Calculations with PET-OMat-S in UPET provide the volume per atom and density of the 11 crystals of two elements shown in the table below. Unlike the other quantities, the mean atomic mass is not calculated but derived from the chemical formula.

| crystal | structure | volume per atom (Å³) | mean atomic mass (u) | density (g/cm³) |
|---|---|---|---|---|
| Cu3P | P6_3/mmc | 12.7 | 55.40 | 7.22 |
| InS | I4/mcm | 26.3 | 73.44 | 4.63 |
| In3Ru | P4_2/mnm | 23.1 | 111.38 | 8.01 |
| AlCo | NiAs type | 12.3 | 42.96 | 5.78 |
| Ce2O3 | P-3m1 | 15.4 | 65.65 | 7.06 |
| LiF | rock salt | 8.4 | 12.97 | 2.57 |
| NdO | rock salt | 16.1 | 80.12 | 8.29 |
| CdAs2 | Pna2_1 | 28.7 | 87.42 | 5.06 |
| ZrNb | P2_1/m | 20.5 | 92.06 | 7.44 |
| CuS2 | Pnnm | 16.6 | 42.56 | 4.25 |
| Cr2O3 | R-3c | 10.3 | 30.40 | 4.90 |

As a rule, though with some exceptions, the crystals with a larger volume per atom are also those with a higher mean atomic mass. One departure concerns InS and ZrNb. With a volume per atom of 26.3 Å³, InS exceeds ZrNb (20.5 Å³), while its mean atomic mass, at 73.44 u, is lower than that of ZrNb, at 92.06 u. At the extremes of the table are CdAs2, whose volume per atom of 28.7 Å³ is the largest volume per atom listed, and LiF, whose volume per atom of 8.4 Å³ is the smallest volume per atom.